For this exercise we took 10 crystals that contain titanium and calculated their band gaps with rSCAN, using GPAW. The results are in the table. Before these calculations, the crystal structures had been relaxed with LDA. The column with the mean atomic mass was taken from the formulas, not from the calculations.

```
crystal     structure  band gap (eV)  mean atomic mass (u)
TiAgIrMo         Pmm2            0.0                   111
Ti3Pb        P6_3/mmc            0.0                    88
TiTa3C4          P3m1            0.0                    80
TiNbMn2Fe2     Cmc2_1            0.0                    60
TiNbMn4        P6_3mc            0.0                    60
TiBrCl         P4/nmm            1.6                    54
BaTiO3           Amm2            2.4                    47
TiGe3C4          P3m1            1.2                    39
TiO2         P4_2/nmc            2.8                    27
TiO2         I4_1/amd            2.6                    27
```

We split the table into two groups. The 3 crystals that contain oxygen had a mean band gap of 2.6 eV, and the rest had a mean of 0.4 eV. When we sorted the crystals by mean atomic mass, the band gap mostly went the other way: where the mean atomic mass was higher, the band gap was usually smaller. The trend breaks for TiBrCl and TiGe3C4. Although the mean atomic mass of TiBrCl is higher (54 u, compared with 39 u for TiGe3C4), the band gap of TiBrCl is larger (1.6 eV, compared with 1.2 eV).